The table lists the densities of states near the Fermi level of 11 crystals that contain carbon, calculated with PBE in VASP 6.6.1. The structures used here are those relaxed with LDA. The mean atomic mass is not a calculated result. It follows from the formula.

```
crystal   structure  mean atomic mass (u)  DOS within 0.2 eV of the Fermi level (states/eV per atom)
Si3GeC2       I-4m2                 30.15                                                       0.15
SiGe2C          R3m                 46.34                                                       0.14
Zr3Ti3C4       P3m1                 46.53                                                       0.26
Si2Ge5C        P3m1                 53.92                                                       0.07
Ge3C           P3m1                 57.48                                                       0.19
TaNbMoC3       I4mm                 67.64                                                       0.38
ZrHf2C3        Immm                 80.71                                                       0.14
HfTaNbC3       I4mm                 81.40                                                       0.30
Ta2Nb4C3         Cm                 85.51                                                       0.35
Ta2Nb4C3       C2/m                 85.51                                                       0.36
WC           P6_3mc                 97.93                                                       0.45
```

The density of states near the Fermi level ranges from 0.07 states/eV per atom for Si2Ge5C to 0.45 states/eV per atom for WC. The mean atomic mass and the density of states near the Fermi level tend to rise together. ZrHf2C3 and Zr3Ti3C4 run against this tendency. ZrHf2C3 has the higher mean atomic mass, 80.71 u against 46.53 u, but its density of states near the Fermi level, 0.14 states/eV per atom, is lower than the 0.26 states/eV per atom of Zr3Ti3C4. Si2Ge5C and Si3GeC2 deviate too: the higher mean atomic mass belongs to Si2Ge5C (53.92 u, against 30.15 u for Si3GeC2), but so does the lower density of states near the Fermi level (0.07 states/eV per atom, against 0.15 states/eV per atom). With mean atomic mass values of 80.71 u and 81.40 u, ZrHf2C3 and HfTaNbC3 are nearly alike in this respect, yet their density of states near the Fermi level is 0.14 states/eV per atom and 0.30 states/eV per atom, respectively.